Calculations with PET-OMat-S in UPET 0.3.1 yield the mean nearest-neighbour distance, formation energy and density of 11 crystals that contain carbon, which the table collects.

```
crystal       structure  mean nearest-neighbour distance (Å)  formation energy (eV/atom)  density (g/cm³)
Na6TeC             R-3m                                2.763                       0.186             2.03
Si5Ge4C            Imm2                                2.219                       0.145             3.86
TaNb3C4            Cmmm                                2.240                      -0.553             9.26
HfVWC2              R3m                                2.138                      -0.451            11.99
ZrNb2C         P6_3/mmc                                2.440                      -0.296             7.24
Ti4Ta2CrAlC4      P-6m2                                2.249                      -0.628             7.38
MoC           rock salt                                2.184                       0.105             8.61
Er2H2C            I-4m2                                2.187                      -0.228             5.52
Hf3W3CN5           P3m1                                2.192                      -0.796            14.62
Nb2AlC              R3m                                2.365                      -0.525             6.32
Si3Sn5C2             Cm                                2.245                       0.434             5.39
```

- With 14.62 g/cm³, Hf3W3CN5 has the highest density of all, while the density of Na6TeC, 2.03 g/cm³, is the lowest in the table.
- The formation energy and the density mostly move in opposite directions: crystals with a higher formation energy usually show a lower density.
- HfVWC2 and Ti4Ta2CrAlC4 depart from this pattern. The formation energy is higher for HfVWC2 (-0.451 eV/atom) than for Ti4Ta2CrAlC4 (-0.628 eV/atom), yet the density of HfVWC2, at 11.99 g/cm³, is higher than the 7.38 g/cm³ found for Ti4Ta2CrAlC4.